**Band gap and mean nearest-neighbour distance for single layers**

The following band gap and mean nearest-neighbour distance of 11 single layers come from calculations I ran in VASP with PBEsol.

<table>
<tr><th>crystal</th><th>band gap (eV)</th><th>mean nearest-neighbour distance (Å)</th></tr>
<tr><td>VPC2</td><td>0.3</td><td>1.8724</td></tr>
<tr><td>BAs</td><td>0.7</td><td>1.9459</td></tr>
<tr><td>Ge4NClF4</td><td>3.0</td><td>1.9696</td></tr>
<tr><td>CaSn3O4</td><td>1.9</td><td>2.1695</td></tr>
<tr><td>La2IBrN2</td><td>0.6</td><td>2.2883</td></tr>
<tr><td>In2O</td><td>0.0</td><td>2.4098</td></tr>
<tr><td>PbAsSe</td><td>0.8</td><td>2.5522</td></tr>
<tr><td>FeBr2</td><td>0.0</td><td>2.5716</td></tr>
<tr><td>Ge2Pb2TeSe2S</td><td>1.0</td><td>2.6290</td></tr>
<tr><td>HgCl2</td><td>2.5</td><td>2.6771</td></tr>
<tr><td>GaIn2Sb3Te3Se6</td><td>0.4</td><td>2.7792</td></tr>
</table>

The mean nearest-neighbour distance ranges from 1.8724 Å for VPC2 to 2.7792 Å for GaIn2Sb3Te3Se6. Sorting by mean nearest-neighbour distance does not bring the band gap into any clear order. BAs and Ge4NClF4 have nearly the same mean nearest-neighbour distance (1.9459 Å and 1.9696 Å) but clearly different band gap (0.7 eV and 3.0 eV).